**Crystals of space group P3m1: minimum direct gaps**

The following table contains calculated values of minimum direct gaps for 6 crystals of space group P3m1. The calculations were carried out in VASP 6.6.1 with HSE03. The structures were not relaxed in these calculations. They had already been relaxed with PBE. Unlike the other values, the mean atomic mass is not a calculated result. It is taken from the formula.

| crystal | minimum direct gap (eV) | mean atomic mass (u) |
|---|---|---|
| HgCdTe2 | 0.3 | 142.05 |
| AlIn3Sb4 | 0.3 | 107.31 |
| AlIn3P4 | 1.6 | 61.92 |
| AlIn3N4 | 1.0 | 53.43 |
| Sc2CS | 1.9 | 33.50 |
| AlIn3As4 | 0.5 | 83.89 |

In general, the mean atomic mass tends to be lower where the minimum direct gap is larger. This is a tendency, not a strict rule. An exception to this tendency is formed by AlIn3P4 and AlIn3N4. The minimum direct gap of AlIn3P4 is larger (1.6 eV against 1.0 eV), yet its mean atomic mass (61.92 u) is higher than that of AlIn3N4 (53.43 u). A single element is replaced by the next one down its group in the series AlIn3N4 1.0 eV, AlIn3P4 1.6 eV, AlIn3As4 0.5 eV, AlIn3Sb4 0.3 eV. Here the minimum direct gap does not change in one direction throughout.